Crystals that contain sulfur and their calculated bulk modulus and band gap

This table gives the bulk modulus and band gap of 6 crystals that contain sulfur, as obtained from r2SCAN calculations carried out in the unnamed code. The mean atomic mass is given for reference. It depends only on the formula and was not computed.

```
crystal	structure	bulk modulus (GPa)	mean atomic mass (u)	band gap (eV)
CuInS2	chalcopyrite	74	61	0.4
MnS	F-43m	66	43	0.8
CdS	Fm-3m	82	72	0.8
Ga2S3	Imm2	36	47	1.9
Rb2S	antifluorite	18	68	2.4
GeS2	I-42d	22	46	3.0
```

The bulk modulus ranges from 18 GPa for Rb2S to 82 GPa for CdS. In most cases, a larger band gap goes together with a lower bulk modulus. The trend does not hold for CdS and CuInS2. Although CdS has the larger band gap of the two (0.8 eV against 0.4 eV), its bulk modulus is higher than that of CuInS2 (82 GPa against 74 GPa).